Using r2SCAN in the unnamed code, we obtained the density, mean nearest-neighbour distance and lattice parameter c of 11 crystals of space group P6_3mc that contain gold. The table shows them.

```
crystal  density (g/cm³)  mean nearest-neighbour distance (Å)  c (Å)
LaAuPb             10.99                                 3.00  7.972
LaAuSn              9.54                                 2.94  8.067
YAuSn               9.51                                 2.87  7.480
LuAuSn             11.97                                 2.83  7.367
LaAuGe              9.45                                 2.80  8.238
MgAuSn              8.45                                 2.75  7.809
YAuGe               9.49                                 2.74  7.397
LuAuGe             12.34                                 2.72  7.151
ScAlAu              8.10                                 2.69  6.500
ScGaAu              9.42                                 2.68  6.573
ScAuGe              9.33                                 2.68  6.912
```

The lattice parameter c is largest for LaAuGe, at 8.238 Å, and smallest for ScAlAu, at 6.500 Å. Lattice parameter c and mean nearest-neighbour distance mostly rise together. A larger lattice parameter c usually comes with a larger mean nearest-neighbour distance. LaAuGe and LaAuPb go against this trend. The lattice parameter c of LaAuGe is larger (8.238 Å against 7.972 Å). Yet its mean nearest-neighbour distance is smaller: 2.80 Å against 3.00 Å. In the series ScAuGe 6.912 Å, YAuGe 7.397 Å, LaAuGe 8.238 Å, one element moves down its group. The lattice parameter c rises at each step. On average, the lattice parameter c is 6.662 Å for the 3 crystals that contain scandium. For the rest, it is 7.685 Å.